Listed below are 6 elemental crystals with their density, density of states near the Fermi level and mean nearest-neighbour distance, all calculated in CP2K with PBE+D4.

<table>
<tr><th>crystal</th><th>structure</th><th>density (g/cm³)</th><th>DOS within 0.2 eV of the Fermi level (states/eV per atom)</th><th>mean nearest-neighbour distance (Å)</th></tr>
<tr><td>P</td><td>Cmce</td><td>2.91</td><td>0.04</td><td>2.222</td></tr>
<tr><td>Al</td><td>fcc</td><td>2.84</td><td>0.38</td><td>2.815</td></tr>
<tr><td>S</td><td>R-3m</td><td>3.23</td><td>0.44</td><td>2.545</td></tr>
<tr><td>S</td><td>Pm-3m</td><td>3.23</td><td>0.45</td><td>2.546</td></tr>
<tr><td>Na</td><td>bcc</td><td>1.02</td><td>0.45</td><td>3.652</td></tr>
<tr><td>Bi</td><td>Pm-3m</td><td>10.27</td><td>0.52</td><td>3.226</td></tr>
</table>

The highest density of states near the Fermi level is found for Bi and the lowest for P, with 0.52 states/eV per atom and 0.04 states/eV per atom. Where the mean nearest-neighbour distance is larger, the density of states near the Fermi level is usually higher as well. Compared with S (R-3m), Al has the larger mean nearest-neighbour distance (2.815 Å against 2.545 Å) and still the lower density of states near the Fermi level (0.38 states/eV per atom against 0.44 states/eV per atom).